## Table of elastic constant C44 and mean nearest-neighbour distance, crystals of space group P-6m2

For 11 crystals of space group P-6m2, elastic constant C44 and mean nearest-neighbour distance were computed. The method was PET-OMat-S, and the program was UPET 0.3.1. The table shows the results.

\begin{tabular}{lrr}
\hline
crystal & C44 (GPa) & mean nearest-neighbour distance (Å) \\
\hline
HfTiAl3C4 & 153.8 & 2.0753 \\
Ti6CrAlC4 & 90.0 & 2.2258 \\
Al2Ga2Ni7 & 32.4 & 2.3708 \\
TiCo6Si3Ge3 & 103.5 & 2.3797 \\
Co2Pd2SiGe & 33.8 & 2.4577 \\
NbCo6Mo & 102.3 & 2.4964 \\
Pt9Re & 34.1 & 2.7695 \\
Ba2ScAsC & 4.6 & 2.8085 \\
LaCeRu2Sn2 & 26.9 & 2.8896 \\
Ca3Se2S & 26.7 & 2.9415 \\
LiMg7 & 19.0 & 3.1303 \\
\hline
\end{tabular}

The elastic constant C44 is highest for HfTiAl3C4 (153.8 GPa) and lowest for Ba2ScAsC (4.6 GPa). Where the mean nearest-neighbour distance is larger, the elastic constant C44 is mostly lower. Compare NbCo6Mo and Al2Ga2Ni7. For NbCo6Mo, the mean nearest-neighbour distance is 2.4964 Å, for Al2Ga2Ni7 it is 2.3708 Å. So the mean nearest-neighbour distance of NbCo6Mo is larger. But the elastic constant C44 of NbCo6Mo, 102.3 GPa, is higher than that of Al2Ga2Ni7, 32.4 GPa. The mean nearest-neighbour distance is almost equal for Co2Pd2SiGe (2.4577 Å) and NbCo6Mo (2.4964 Å). The elastic constant C44 is not: 33.8 GPa for Co2Pd2SiGe, 102.3 GPa for NbCo6Mo. The mean elastic constant C44 is 115.8 GPa for the 3 crystals that contain titanium. It is 35.0 GPa for the rest.